## Mean nearest-neighbour distance, density and net spin moment per atom of selected crystals of three elements

For 14 crystals of three elements, the mean nearest-neighbour distance, density and net spin moment per atom given below were computed with Quantum ESPRESSO at the PBE level. The mean atomic mass listed in the table is derived from the composition rather than from the calculations.

| crystal | structure | mean nearest-neighbour distance (Å) | mean atomic mass (u) | density (g/cm³) | net moment per atom (μB) |
|---|---|---|---|---|---|
| VPO4 | I-4 | 1.6086 | 24.3 | 2.3 | 0.333 |
| Fe2SiO4 | spinel | 1.7981 | 29.1 | 4.8 | 1.143 |
| Cr2CuO4 | spinel | 1.9866 | 33.1 | 5.2 | 0.714 |
| CrCuF4 | Cmmm | 1.9876 | 31.9 | 4.1 | 0.500 |
| Cu3RhN | Pm-3m | 2.0903 | 61.5 | 8.9 | 0.063 |
| Sr3Ni2O5 | Immm | 2.1151 | 46.0 | 5.5 | 0.074 |
| CdCoO2 | P4/mmm | 2.2512 | 50.8 | 7.1 | 0.751 |
| MnCd3O4 | P4/mmm | 2.3512 | 57.0 | 7.2 | 0.000 |
| CoNi2Cu3 | Pmmm | 2.4917 | 61.2 | 8.9 | 0.467 |
| CoNi2Mo | F-43m | 2.4957 | 68.1 | 9.4 | 0.238 |
| Fe3Ni3Pt | R3m | 2.5008 | 77.0 | 10.4 | 1.482 |
| TiAlAs2 | P-4m2 | 2.5028 | 56.2 | 3.8 | 0.235 |
| GaFe6Bi | P-6m2 | 2.5494 | 76.7 | 9.2 | 1.813 |
| TaIn6Mo | P4/mmm | 2.9898 | 120.7 | 9.6 | 0.124 |

The net spin moment per atom ranges from 0.000 μB for MnCd3O4 to 1.813 μB for GaFe6Bi. For the crystals listed, the net spin moment per atom shows no evident dependence on the mean atomic mass. The 3 crystals that contain iron have a mean net spin moment per atom of 1.479 μB, compared with 0.318 μB for the remaining entries.